The table below lists the maximum atomic spin moment, density of states near the Fermi level and degree of spin polarisation near the Fermi level of 12 crystals with the cubic perovskite structure, all of which were calculated with PBE in FLEUR. The structures used here were not relaxed in the present calculations but had previously been relaxed with PBEsol.

```
crystal,max. spin moment of an atom (μB),DOS within 0.2 eV of the Fermi level (states/eV per atom),degree of spin polarisation (%)
RuBiO3,0.61,0.7,44.16
LaFeO3,2.36,0.5,64.42
BiFeO3,2.40,0.5,62.31
NdNiO3,2.96,1.6,88.18
SrFeO3,2.73,0.2,29.37
KCoF3,2.66,0.9,99.91
InFeO3,2.43,0.5,52.12
NdIrO3,3.29,3.5,89.98
CsTiF3,1.51,0.7,100.00
KFeF3,3.57,0.8,100.00
BaFeO3,2.82,0.2,21.03
NdAlO3,2.98,1.4,100.00
```

A general tendency emerges from the data, in that a higher degree of spin polarisation near the Fermi level is usually found in crystals with a higher density of states near the Fermi level. Not all crystals follow the trend, as NdNiO3 and CsTiF3 show. The density of states near the Fermi level is higher for NdNiO3 (1.6 states/eV per atom versus 0.7 states/eV per atom), but the degree of spin polarisation near the Fermi level of NdNiO3, 88.18 %, is lower than that of CsTiF3, 100.00 %. If only the 9 crystals that contain oxygen are considered, the average degree of spin polarisation near the Fermi level is 61.29 %, whereas the other crystals give an average of 99.97 %.